### Table of maximum gap near the Fermi level and outward shift of the neighbours for point defects in crystals that contain sulfur

With VASP, the maximum gap near the Fermi level and outward shift of the neighbours were computed at the r2SCAN level for 16 point defects in crystals that contain sulfur, which are collected in the following table.

| crystal | crystal structure | defect | max. gap near the Fermi level (eV) | mean outward shift of neighbours (Å) |
|---|---|---|---|---|
| LiGaS2 | Pna2_1 | Li-on-S antisite (site 1 of 2), cell of 32 atoms | 1.474 | 0.36 |
| ZrSeS | Imma | S vacancy, cell of 23 atoms | 0.698 | 0.33 |
| SnPb4Se3S2 | R-3m | Pb vacancy (site 2 of 2), cell of 29 atoms | 0.593 | 0.12 |
| PdS2 | – | S-on-Pd antisite, sheet, cell of 24 atoms | 1.107 | 0.11 |
| CdPb3Se3S | R3m | Pb-on-S antisite, cell of 32 atoms | 0.510 | 0.09 |
| Mg2ZnCdS4 | R3m | Mg vacancy (site 2 of 2), cell of 31 atoms | 2.230 | 0.08 |
| SnBiSbS4 | – | Bi-on-Sb antisite, sheet, cell of 28 atoms | 0.913 | 0.04 |
| Cd6Te2Se3S | P3m1 | Se-on-Cd antisite (site 1 of 6), cell of 36 atoms | 0.461 | 0.03 |
| RuS2 | Pa-3 | S vacancy, cell of 23 atoms | 0.488 | −0.01 |
| AlGaS3 | Cm | Al vacancy (4-fold site), cell of 29 atoms | 0.880 | −0.04 |
| Zn3BeS4 | R3m | Zn vacancy (site 2 of 3), cell of 31 atoms | 3.196 | −0.07 |
| MgSn2Se2S | P-3m1 | S vacancy, cell of 23 atoms | 0.454 | −0.09 |
| CoSbS | P2_13 | S-on-Sb antisite, cell of 24 atoms | 0.557 | −0.15 |
| KCSN | Pbcm | S vacancy, cell of 31 atoms | 4.577 | −0.16 |
| Ga4TeSeS2 | – | S vacancy (site 1 of 2), sheet, cell of 31 atoms | 1.119 | −0.16 |
| Cd2SeS | Cm | S vacancy (site 1 of 3), cell of 35 atoms | 1.604 | −0.20 |

The outward shift of the neighbours and the maximum gap near the Fermi level appear to be unrelated for the crystals listed here.